All values in the following table come from SevenNet-0+D3(BJ) calculations in SevenNet and give the density, Poisson's ratio, Young's modulus and bulk modulus of 14 crystals of space group P2/m.

| crystal | density (g/cm³) | Poisson's ratio | Young's modulus (GPa) | bulk modulus (GPa) |
|---|---|---|---|---|
| Bi4Te4SeS | 7.78 | 0.366 | 32.5 | 40.6 |
| BaSrCa2F8 | 3.96 | 0.330 | 72.0 | 70.4 |
| Mg2Br3Cl | 3.47 | 0.263 | 23.5 | 16.6 |
| MgZnCl4 | 2.92 | 0.276 | 29.0 | 21.6 |
| HfSnSe2S2 | 6.24 | 0.287 | 43.3 | 33.9 |
| TaSbBr8 | 4.98 | 0.320 | 15.9 | 14.8 |
| BaSrTl4O4 | 8.30 | 0.377 | 25.0 | 33.9 |
| TaSbF8 | 5.09 | 0.242 | 38.9 | 25.1 |
| Y4AlGaIn4N10 | 6.93 | 0.330 | 166.5 | 163.1 |
| BiSbTe3 | 7.30 | 0.361 | 36.0 | 43.1 |
| In4Se3S3 | 5.49 | 0.367 | 31.2 | 39.1 |
| ZnCdCl4 | 3.75 | 0.294 | 25.6 | 20.7 |
| HfPtS4 | 7.38 | 0.365 | 43.6 | 53.8 |
| ZrHfSe4 | 6.70 | 0.272 | 48.6 | 35.5 |

There is a general tendency for the density to be higher in crystals whose Poisson's ratio is higher, with some exceptions. BaSrCa2F8 and ZrHfSe4 break the pattern: BaSrCa2F8 has the higher Poisson's ratio of the two (0.330 versus 0.272), and still its density (3.96 g/cm³) is lower than that of ZrHfSe4 (6.70 g/cm³).